For 14 crystals that contain germanium, we calculated the Young's modulus, Debye temperature and bulk modulus with PET-OMat-S in UPET, and the results are listed in the table. The mean atomic mass follows from the formula of each crystal and was not calculated.

| crystal | structure | Young's modulus (GPa) | elastic Debye temperature (K) | bulk modulus (GPa) | mean atomic mass (u) |
|---|---|---|---|---|---|
| GePb3C2 | P3m1 | 50.27 | 173.69 | 53 | 119.7 |
| Nb5MnGe2 | P-4m2 | 188.63 | 383.38 | 164 | 83.1 |
| CoPd5Si2Ge | Amm2 | 125.23 | 308.18 | 159 | 80.0 |
| Co2NiPtGe8 | C2/m | 75.17 | 241.85 | 119 | 79.4 |
| CdNi2Cu2Ge | P-6m2 | 68.57 | 235.11 | 132 | 71.6 |
| Si4Ge5Pb | R3m | 83.10 | 302.23 | 60 | 68.3 |
| VWSi3Ge | P4mm | 325.63 | 569.57 | 179 | 65.3 |
| CoRu3Si3Ge | Pm | 241.25 | 477.15 | 196 | 64.9 |
| Ge4TeSe2S5 | Cm | 26.80 | 173.09 | 44 | 61.4 |
| VCo4Ge | Pmc2_1 | 204.23 | 440.40 | 193 | 59.9 |
| Mn3Fe3Ge2 | Pmmn | 229.49 | 470.95 | 202 | 59.7 |
| TiMoSi3Ge | Amm2 | 263.01 | 583.92 | 157 | 50.1 |
| GeC | zinc blende | 330.18 | 706.17 | 163 | 42.3 |
| Mg4SiGeSn2N8 | P1 | 188.66 | 580.69 | 134 | 34.2 |

On the whole, Young's modulus and Debye temperature move in the same direction here. Crystals with a higher Young's modulus mostly show a higher Debye temperature. CoRu3Si3Ge and Mg4SiGeSn2N8 run against this: CoRu3Si3Ge has the higher Young's modulus (241.25 GPa against 188.66 GPa), yet its Debye temperature is lower (477.15 K against 580.69 K). If we sort the table by Young's modulus, GeC comes out on top with 330.18 GPa and Ge4TeSe2S5 at the bottom with 26.80 GPa.